**Calculated density and band gap for crystals of space group P3m1**

We look at 11 crystals of space group P3m1. Their density and band gap were calculated with WC. The code was Quantum ESPRESSO.

| crystal | density (g/cm³) | band gap (eV) |
|---|---|---|
| SrMg2AsP | 3.392 | 1.28 |
| CaMg2AsP | 2.927 | 1.22 |
| BaMg2AsP | 3.788 | 1.02 |
| InAlSb2 | 5.034 | 0.40 |
| GaInN2 | 6.582 | 0.24 |
| GaBP2 | 3.774 | 0.22 |
| AlGa2SbAs2 | 4.882 | 0.00 |
| ZrWSi | 9.394 | 0.00 |
| Hg3TeS2 | 7.766 | 0.00 |
| TaWSiC | 12.859 | 0.00 |
| TaNbMo2C2 | 10.406 | 0.00 |

There is a tendency here. A higher density mostly means a smaller band gap. Compare InAlSb2 with GaBP2. InAlSb2 has the higher density: 5.034 g/cm³ against 3.774 g/cm³. Its band gap is larger, though: 0.40 eV against 0.22 eV. Going down a group gives this series: CaMg2AsP 1.22 eV, SrMg2AsP 1.28 eV, BaMg2AsP 1.02 eV. The band gap shows no steady trend.